Tabulated are calculated gap between filled and empty levels and maximum atomic spin moment (HLE16, VASP) for 8 point defects in crystals that contain silicon. Geometries come from an earlier relaxation with r2SCAN.

| crystal | crystal structure | defect | gap between filled and empty levels (eV) | max. spin moment of an atom (μB) |
|---|---|---|---|---|
| Ni2SiO4 | spinel | P-doped, cell of 56 atoms | 0.0 | 1.478 |
| Si3N4 | P6_3/m | Cd-doped, cell of 42 atoms | 0.0 | 0.587 |
| Mg2SiO4 | spinel | Sb-doped, cell of 56 atoms | 1.6 | 0.297 |
| ZnCu2SiSe4 | Pmn2_1 | Sb-doped, cell of 32 atoms | 0.2 | 0.161 |
| Ba3SiO5 | I4/mcm | B-doped, cell of 72 atoms | 0.0 | 0.140 |
| In2Si2O7 | C2/m | C-doped, cell of 44 atoms | 2.3 | 0.963 |
| ZnAg2SiO4 | Pc | As-doped, cell of 32 atoms | 0.6 | 0.332 |
| SiO2 | C2/c | Br-doped, cell of 36 atoms | 3.7 | 0.396 |

Sorting by gap between filled and empty levels reveals no consistent pattern in the maximum atomic spin moment.